# Computed band gaps of crystals that contain germanium

This table holds band gaps of 11 crystals that contain germanium. None of it is measured. I calculated everything with PBE0@PBE in GPAW 26.7.0. Before computing the values, I relaxed the structures with PBE. Unlike the other columns, the mean atomic mass needs no calculation. The formula gives it.

| crystal | structure | mean atomic mass (u) | band gap (eV) |
|---|---|---|---|
| GeSe | R3m | 75.8 | 1.416 |
| GeC7 | Amm2 | 19.6 | 2.652 |
| Si2GeN4 | Cc | 26.4 | 5.457 |
| ZrSiGe2O8 | Pmmm | 32.7 | 3.850 |
| Ge3SnO8 | Cmmm | 38.7 | 3.310 |
| Si3Ge5 | P-43m | 55.9 | 1.439 |
| Ge3Sn3N8 | R3 | 49.0 | 2.080 |
| GeSnO4 | P2_1 | 42.6 | 4.799 |
| Si3Ge3N8 | Imm2 | 29.6 | 3.967 |
| Si2Ge3PbN8 | Pm | 42.4 | 3.088 |
| Si6GeSn | P-42m | 45.0 | 1.256 |

- The band gap and the mean atomic mass tend to move in opposite directions here.
- One exception: GeSnO4 has a larger band gap than GeC7, 4.799 eV against 2.652 eV, but its mean atomic mass is higher, 42.6 u against 19.6 u.
- Crystals that contain oxygen (3 of them) show a mean band gap of 3.986 eV. The others show 2.669 eV.
- The band gap is largest for Si2GeN4, with 5.457 eV, and smallest for Si6GeSn, with 1.256 eV.